## Silicon-doped crystals: change in volume per atom and distance to the site's neighbours

The table below lists the change in volume per atom and distance to the site's neighbours of 19 silicon-doped crystals, all calculated with GFN1-xTB in tblite.

| crystal | crystal structure | defect | change in volume (%) | mean distance to neighbours (Å) |
|---|---|---|---|---|
| B3PN2 | Cm | Si-doped, cell of 36 atoms | 6.25 | 1.73 |
| Ti2CN | P4/mmm | Si-doped, cell of 32 atoms | 4.36 | 2.36 |
| AlGa2As2P | I-4m2 | Si-doped, cell of 30 atoms | 1.57 | 2.37 |
| AlGa3As3P | Cm | Si-doped, cell of 32 atoms | 1.17 | 2.35 |
| Al5As2P3 | I-4m2 | Si-doped, cell of 50 atoms | 1.05 | 2.37 |
| Al4GaP5 | Imm2 | Si-doped, cell of 30 atoms | 0.98 | 2.30 |
| GaAs | Cmc2_1 | Si-doped, +1% biaxial strain in the (10-10) plane, cell of 32 atoms | 0.61 | 2.36 |
| Al5Ga2As7 | C2 | Si-doped, cell of 28 atoms | 0.21 | 2.36 |
| Rh | fcc | Si-doped, cell of 27 atoms | −0.04 | 2.65 |
| AlInP2 | P-4m2 | Si-doped, cell of 32 atoms | −0.05 | 2.29 |
| Ge | P6_3/mmc | Si-doped, −2% biaxial strain in the (0001) plane, cell of 36 atoms | −0.12 | 2.46 |
| Ga5SbAs4 | R3m | Si-doped, cell of 30 atoms | −0.12 | 2.40 |
| Ga3InP4 | R3m | Si-doped, +3% biaxial strain in the (0001) plane, cell of 32 atoms | −0.14 | 2.29 |
| Ge3Sn | R3m | Si-doped, +0.5% biaxial strain in the (0001) plane, cell of 28 atoms | −0.21 | 2.48 |
| Ge2Sn | P3m1 | Si-doped, cell of 24 atoms | −0.24 | 2.60 |
| BAs | P6_3/mmc | Si-doped, cell of 48 atoms | −0.74 | 1.93 |
| Sn | diamond | Si-doped, cell of 32 atoms | −1.50 | 2.62 |
| AlGaInAs3 | P3m1 | Si-doped, cell of 24 atoms | −1.94 | 2.32 |
| TiN | rock salt | Si-doped, cell of 54 atoms | −2.13 | 1.94 |

Of all the entries, Si-doped B3PN2 has the smallest distance to the site's neighbours (1.73 Å), while Si-doped Rh has the largest (2.65 Å). In this table I can't see any clear relation between change in volume per atom and distance to the site's neighbours. The mean distance to the site's neighbours is 2.01 Å for the 3 crystals that contain nitrogen and 2.38 Å for all the others.